For 11 crystals of space group P-6m2, the minimum optical phonon frequency, formation energy and elastic constant C11 were calculated with PET-MAD-S 1.6 using UPET, and the results are collected in the table below.

```
crystal     min. optical phonon at Γ (cm⁻¹)  formation energy (eV/atom)  C11 (GPa)
Na2TlBC2                               −139                        1.07          9
LiY6Sc                                   16                        0.10         59
Rb4PBr                                   17                       −0.84         25
Sr2Ag2SbAs                               40                       −0.89        112
ZrNbRuC                                  41                       −0.50        352
Hf6AlSiC4                                45                       −0.95        316
Y2AlAs3                                  45                       −1.08        138
NbCu6Mo                                  58                        0.25        182
InCu2Sb                                  99                       −0.03        113
Na2AlBC2                                109                        0.25        238
Mo2SbP                                  164                       −0.22        256
```

Of the crystals listed, Mo2SbP has the highest minimum optical phonon frequency (164 cm⁻¹) and Na2TlBC2 the lowest (−139 cm⁻¹). The minimum optical phonon frequency and the elastic constant C11 broadly move together: crystals with a higher minimum optical phonon frequency mostly show a higher elastic constant C11.

InCu2Sb and ZrNbRuC go against this tendency. InCu2Sb has the higher minimum optical phonon frequency (99 cm⁻¹ against 41 cm⁻¹), yet its elastic constant C11 is lower (113 GPa against 352 GPa). Averaged over the 3 crystals that contain antimony, the minimum optical phonon frequency is 101 cm⁻¹. The remaining crystals average 24 cm⁻¹. In the table of phonon frequencies, negative entries stand for imaginary frequencies. Any such entry means that the structure is not stable as given.